Table of band gap and electron affinity for films that contain tellurium

Calculations with PBE0@PBE in GPAW supply the band gap and electron affinity of the 12 films that contain tellurium shown below. All structures used here were first relaxed with PBE.

```
crystal          crystal structure                     film  band gap (eV)  electron affinity (eV)
Mg3TeSeS(11-20)               P3m1                    6.4 Å          3.810                    2.73
ZnTe(110)              zinc blende                    8.7 Å          3.263                    2.88
KNaTe(001)                    Pnma                    9.4 Å          3.173                    1.23
YTeF(100)                   P4/nmm                    8.1 Å          2.850                    2.81
Cd2TeSe(11-20)                P3m1                    9.1 Å          2.821                    3.63
HfGeTe4(110)                Cmc2_1                    3.8 Å          2.718                    3.11
Cd3Te2Se(11-20)               P3m1                    9.2 Å          2.649                    3.65
CdTe(110)              zinc blende                   11.7 Å          2.572                    3.53
Tl2CdSnTe4(100)              I-42m                    8.7 Å          2.212                    3.96
RuTe2(001)                    Pa-3                    9.7 Å          1.733                    3.95
GeTe(11-20)                    R3m                   12.7 Å          1.624                    3.70
CdGe2Te3(11-20)                  –  13 Å, Cd at the surface          1.489                    3.81
```

The band gap generally decreases as the electron affinity increases. Where the electron affinity is larger, the band gap is for the most part smaller. The tendency does not hold for Tl2CdSnTe4(100) and GeTe(11-20). With an electron affinity of 3.96 eV, Tl2CdSnTe4(100) lies above GeTe(11-20) at 3.70 eV, yet the band gap of Tl2CdSnTe4(100) is larger, with 2.212 eV against 1.624 eV.

With respect to electron affinity, Cd2TeSe(11-20) and GeTe(11-20) are almost alike, at 3.63 eV and 3.70 eV. With respect to band gap, they are not: 2.821 eV against 1.624 eV. The values of band gap lie between 1.489 eV, found for CdGe2Te3(11-20), and 3.810 eV, found for Mg3TeSeS(11-20).